In the following table, 10 lead-doped crystals are compared by their change in volume per atom and distance to the site's neighbours, as calculated with MACE-MPA-0+D3(BJ) in MACE.

| crystal | crystal structure | defect | change in volume (%) | mean distance to neighbours (Å) |
|---|---|---|---|---|
| Al2O3 | C2/m | Pb-doped, cell of 40 atoms | 3.824 | 2.0941 |
| AlGaO3 | R32 | Pb-doped, cell of 40 atoms | 3.361 | 2.1839 |
| AlAgS2 | P3m1 | Pb-doped, cell of 36 atoms | 3.124 | 2.7335 |
| AlInAsP | R3m | Pb-doped, cell of 28 atoms | 2.550 | 2.7115 |
| GaInN2 | R-3m | Pb-doped, cell of 28 atoms | 2.347 | 2.4417 |
| GaAlSb2 | P-4m2 | Pb-doped, cell of 32 atoms | 1.841 | 2.8882 |
| GaAgO2 | R-3m | Pb-doped, cell of 28 atoms | 1.333 | 2.3019 |
| Bi5SbSe6 | P3m1 | Pb-doped, cell of 36 atoms | 0.170 | 3.0740 |
| In2TeSe | P6_3mc | Pb-doped, cell of 32 atoms | 0.155 | 2.8991 |
| Sb2SeSI2 | P2_1/m | Pb-doped, cell of 24 atoms | -0.067 | 2.9170 |

Values of the distance to the site's neighbours extend from 3.0740 Å in the case of Pb-doped Bi5SbSe6 to 2.0941 Å in the case of Pb-doped Al2O3. A larger distance to the site's neighbours tends to go with a smaller change in volume per atom, although the relation is not strict. Compared with Pb-doped GaAgO2, Pb-doped AlAgS2 has a larger distance to the site's neighbours (2.7335 Å versus 2.3019 Å) but a larger change in volume per atom (3.124 % versus 1.333 %), contrary to the general pattern.